**Computed values of band gap, mean nearest-neighbour distance and effective hole mass for crystals that contain yttrium**

This table presents the band gap, mean nearest-neighbour distance and effective hole mass of 19 crystals that contain yttrium. The values were computed with LDA using CP2K.

| crystal | structure | band gap (eV) | mean nearest-neighbour distance (Å) | hole mass (mₑ) |
|---|---|---|---|---|
| YGeSb3Te7 | P3m1 | 0.307 | 2.974 | 0.1 |
| YGaN2 | P-4m2 | 0.429 | 2.052 | 1.3 |
| LaYTe3 | P3m1 | 0.494 | 3.094 | 0.2 |
| Y4AsClO4 | P2/m | 0.735 | 2.337 | 0.7 |
| YScAl2N4 | Cm | 0.795 | 2.053 | 0.5 |
| YScGa2N4 | R-3m | 1.250 | 2.190 | 0.7 |
| LaYSe3 | P3m1 | 1.337 | 2.870 | 0.3 |
| Y2AlInN4 | P2/m | 1.385 | 2.232 | 0.8 |
| YAlBN3 | P3m1 | 1.754 | 1.775 | 0.8 |
| LaYS3 | P3m1 | 1.877 | 2.742 | 0.4 |
| YAlN2 | P3m1 | 1.944 | 1.961 | 1.9 |
| NaYS2 | R-3m | 2.088 | 2.733 | 0.5 |
| LaYI6 | R3 | 2.547 | 2.998 | 0.6 |
| Y2SnPbO6 | R-3 | 3.058 | 2.128 | 4.3 |
| LaYSc2O6 | Cm | 3.151 | 2.080 | 1.7 |
| YAlO3 | I4/mcm | 3.583 | 1.940 | 1.0 |
| LaYGa2O6 | R32 | 3.892 | 2.023 | 1.6 |
| YAsO4 | I4_1/amd | 3.987 | 1.786 | 2.6 |
| LaYAl2O6 | R32 | 4.575 | 1.966 | 1.0 |

- The effective hole mass is largest for Y2SnPbO6, with 4.3 mₑ, and smallest for YGeSb3Te7, with 0.1 mₑ.
- A larger mean nearest-neighbour distance is usually accompanied by a smaller effective hole mass in this table.
- An exception is Y2SnPbO6 compared with YAlBN3. Its mean nearest-neighbour distance is larger: 2.128 Å versus 1.775 Å. Its effective hole mass is larger: 4.3 mₑ versus 0.8 mₑ.
- Although the mean nearest-neighbour distance of YAlBN3 (1.775 Å) is close to that of YAsO4 (1.786 Å), the two differ markedly in effective hole mass, with 0.8 mₑ and 2.6 mₑ.

Not every crystal considered here is necessarily one that can be made, because calculations of this kind do not show this, and some exist only on paper.